Crystals that contain palladium: density, mean nearest-neighbour distance and density of states near the Fermi level

This table covers 7 crystals that contain palladium. Listed are density, mean nearest-neighbour distance and density of states near the Fermi level, calculated at the PBEsol level with GPAW 26.7.0.

```
crystal             density (g/cm³)  mean nearest-neighbour distance (Å)  DOS within 0.2 eV of the Fermi level (states/eV per atom)
TiNiPd2Ge2 (P-6m2)            9.062                               2.5405                                                        0.7
NiPdPb (P4/nmm)              12.243                               2.6763                                                        0.6
InAu2Pd (P3m1)               14.429                               2.7599                                                        0.4
AuPd3Sn2 (P-3m1)             12.273                               2.7220                                                        0.4
Pd3Pb (Cu3Au type)           13.275                               2.8555                                                        0.3
CoPdSiGe (Pm)                 8.133                               2.3364                                                        0.3
PdPtGe2 (P2_1/m)             11.579                               2.4869                                                        0.3
```

The largest mean nearest-neighbour distance in the table belongs to Pd3Pb at 2.8555 Å, the smallest to CoPdSiGe at 2.3364 Å. In most pairs of crystals, the one with the larger mean nearest-neighbour distance also has the higher density. Compare TiNiPd2Ge2 and PdPtGe2: TiNiPd2Ge2 has the larger mean nearest-neighbour distance (2.5405 Å, 2.4869 Å), yet its density of 9.062 g/cm³ is lower than that of PdPtGe2, 11.579 g/cm³.